### Maximum gap near the Fermi level and defect formation energy of point defects in crystals that contain sulfur

The table lists 10 point defects in crystals that contain sulfur with their maximum gap near the Fermi level and defect formation energy. We calculate all values with PBE in Quantum ESPRESSO.

```
crystal    crystal structure                                                                              defect  max. gap near the Fermi level (eV)  defect formation energy (eV)
PtS2                       –                                           S-on-Pt antisite, sheet, cell of 36 atoms                                0.88                           3.2
SnPb2SeS2               P3m1  Pb vacancy (next to 6 S), +1% biaxial strain in the (0001) plane, cell of 23 atoms                                0.35                           1.2
ZnCd3SeS3               P3m1                                    Se-on-S antisite (site 2 of 3), cell of 32 atoms                                1.03                           0.1
La3AgGeS7               P6_3                                           S vacancy (site 3 of 3), cell of 23 atoms                                1.78                           1.6
Cd3TeSeS                P3m1                                 Cd vacancy (next to 1 S and 3 Te), cell of 23 atoms                                0.30                           2.3
Zn2SeS                  P3m1                                          Zn vacancy (site 2 of 6), cell of 35 atoms                                1.42                           3.9
ZnBeS2                  P3m1          S-on-Be antisite, −3% biaxial strain in the (0001) plane, cell of 36 atoms                                1.00                           4.7
MgMnS2                    Cm                                                   Cu interstitial, cell of 33 atoms                                0.82                           1.4
ZnS                      R3m                                           S vacancy (site 4 of 5), cell of 29 atoms                                2.01                           2.0
Sn4SeS7                  R3m                                                    F interstitial, cell of 25 atoms                                0.64                          −1.2
```

The S vacancy in ZnS has the largest maximum gap near the Fermi level in the table, at 2.01 eV. The Cd vacancy in Cd3TeSeS has the smallest, at 0.30 eV. The maximum gap near the Fermi level neither rises nor falls in any clear way with the defect formation energy here. Group the crystals. Those that contain zinc (4 of them) average 1.36 eV in maximum gap near the Fermi level. The remaining ones average 0.80 eV.